Calculated values (SevenNet-l3i5, SevenNet 0.13.0) of the volume per atom and formation energy are listed for 8 crystals that contain germanium. Mean atomic mass: taken from the formula, not from the calculations.

| crystal | structure | volume per atom (Å³) | formation energy (eV/atom) | mean atomic mass (u) |
|---|---|---|---|---|
| CaCo2Ge2 | I4/mmm | 16.337 | -0.494 | 60.6 |
| Hf2TaGeO8 | Pmm2 | 11.314 | -2.724 | 61.5 |
| Mg2GeO4 | spinel | 10.394 | -2.332 | 26.5 |
| Si5Ge7 | P3m1 | 22.339 | 0.027 | 54.1 |
| YAlGe | Cmcm | 20.594 | -0.673 | 62.8 |
| Ge2BiSbTe5 | P1 | 33.258 | -0.112 | 123.8 |
| Pt4Si3Ge3 | P-6m2 | 17.190 | -0.452 | 108.2 |
| Si7Ge9 | P3m1 | 22.244 | 0.024 | 53.1 |

The formation energy tends to be higher where the volume per atom is larger. An exception: the volume per atom of Hf2TaGeO8 is larger than that of Mg2GeO4 (11.314 Å³ against 10.394 Å³), but its formation energy is lower (-2.724 eV/atom against -2.332 eV/atom).